**Computed volume per atom and density of crystals of space group P3m1**

For 13 crystals of space group P3m1, volume per atom and density were calculated with LDA in SIESTA 5.4.2 and are tabulated below. Mean atomic masses are taken from the formulas rather than computed.

| crystal | volume per atom (Å³) | density (g/cm³) | mean atomic mass (u) |
|---|---|---|---|
| GaIn2AsN2 | 17.3 | 6.4 | 67.0 |
| ZrPbCO | 18.4 | 7.4 | 81.6 |
| HfV5CN5 | 9.0 | 8.0 | 42.9 |
| Pt2TeSe2S | 20.0 | 9.8 | 118.0 |
| Cd4Pb2SeS5 | 27.5 | 5.6 | 91.9 |
| CuI | 24.8 | 6.4 | 95.2 |
| TiSiC2 | 11.3 | 3.7 | 25.0 |
| In6SbAs5 | 28.7 | 5.7 | 98.8 |
| GaIn2Sb2As | 29.9 | 5.7 | 103.0 |
| TaNb3Br4N4 | 16.6 | 7.0 | 69.6 |
| AlIn5PN5 | 15.8 | 6.2 | 58.5 |
| Al4In2Sb5N | 27.1 | 4.9 | 80.0 |
| Pt4Te5SeS2 | 22.1 | 9.8 | 130.1 |

Extremes of volume per atom: GaIn2Sb2As at 29.9 Å³ and HfV5CN5 at 9.0 Å³. Where the volume per atom is larger, the mean atomic mass is usually higher too. An exception is Cd4Pb2SeS5: its volume per atom is larger than that of Pt2TeSe2S (27.5 Å³ against 20.0 Å³), yet its mean atomic mass is lower (91.9 u against 118.0 u). A mean volume per atom of 28.6 Å³ holds for the 3 crystals that contain antimony, compared with 18.3 Å³ for the others.